# Density, minimum direct gap and volume per atom of crystals that contain iodine

The table below lists 9 crystals that contain iodine with their density, minimum direct gap and volume per atom, all calculated with r2SCAN+rVV10 in VASP.

| crystal | density (g/cm³) | minimum direct gap (eV) | volume per atom (Å³) |
|---|---|---|---|
| LiAlI4 (P-4m2) | 4.4 | 0.395 | 33.943 |
| Ag2PbAsI (P3m1) | 7.6 | 0.986 | 27.411 |
| SnPI (P3m1) | 5.2 | 1.078 | 29.453 |
| HfPI (P3m1) | 6.8 | 2.340 | 27.386 |
| PbI2 (P3m1) | 6.0 | 2.596 | 42.670 |
| RbI (rock salt) | 3.6 | 4.414 | 48.978 |
| KI (rock salt) | 3.2 | 4.566 | 43.127 |
| LiI (rock salt) | 4.2 | 5.163 | 26.614 |
| Mg3ICl5 (P31m) | 2.8 | 5.490 | 24.830 |

The extremes of the minimum direct gap are Mg3ICl5 at 5.490 eV and LiAlI4 at 0.395 eV. The density and the minimum direct gap tend to move in opposite directions in this table. The trend breaks for HfPI and LiAlI4. Although HfPI has the higher density of the two (6.8 g/cm³ and 4.4 g/cm³), its minimum direct gap is larger, at 2.340 eV against 0.395 eV.